Crystals of space group P-3m1 that contain oxygen: minimum direct gap, density and effective electron mass

The table below gives the minimum direct gap, density and effective electron mass of 7 crystals of space group P-3m1 that contain oxygen, calculated with PBEsol in CP2K.

```
crystal      minimum direct gap (eV)  density (g/cm³)  electron mass (mₑ)
Rb2BaMgP2O8                     5.13              4.4                0.40
BaLi2MgP2O8                     4.80              3.6                0.52
HfSiO4                          4.22              3.4                0.93
Mg5ZnO6                         3.33              4.1                0.38
BaMgAg2P2O8                     2.75              5.3                0.41
ScGa2InO6                       2.12              5.7                0.29
LuInCu2O4                       0.79              7.0                0.46
```

Crystals with a higher density tend, on the whole, to have a smaller minimum direct gap. Rb2BaMgP2O8 and HfSiO4 illustrate an exception: the density of Rb2BaMgP2O8 (4.4 g/cm³) is higher than that of HfSiO4 (3.4 g/cm³), but the minimum direct gap of Rb2BaMgP2O8 (5.13 eV) is larger than that of HfSiO4 (4.22 eV). At 7.0 g/cm³, the density of LuInCu2O4 exceeds that of every other entry, and at 3.4 g/cm³, the density of HfSiO4 is below all the rest.